Crystals of space group P2_1/m, band gap and mean nearest-neighbour distance

For 9 crystals of space group P2_1/m, band gap and mean nearest-neighbour distance were calculated with r2SCAN+D3(BJ)-ATM in the unnamed code, and the table gives the results. Mean atomic mass needs no calculation and is derived from the formula.

| crystal | band gap (eV) | mean nearest-neighbour distance (Å) | mean atomic mass (u) |
|---|---|---|---|
| SnH9C3Cl | 5.18 | 1.259 | 14 |
| BiSbS3 | 0.87 | 2.599 | 85 |
| SiH9C3Cl | 6.45 | 1.218 | 8 |
| As2SeSBr2 | 1.41 | 2.499 | 70 |
| Nb2Se3 | 0.00 | 2.572 | 85 |
| TaNbO5 | 2.67 | 1.873 | 51 |
| CdBiClO2 | 3.50 | 2.243 | 78 |
| La2Si2O7 | 5.52 | 1.756 | 41 |
| SnH9C3I | 4.34 | 1.285 | 21 |

A larger mean nearest-neighbour distance tends to go with a smaller band gap, with some exceptions. An exception is BiSbS3. Its mean nearest-neighbour distance, 2.599 Å, is larger than that of Nb2Se3, 2.572 Å, but its band gap, 0.87 eV, is larger than the 0.00 eV of Nb2Se3. At the ends of the band gap range stand Nb2Se3, with 0.00 eV, and SiH9C3Cl, with 6.45 eV. The band gap averages 5.32 eV among the 3 crystals that contain carbon and 2.33 eV among the rest.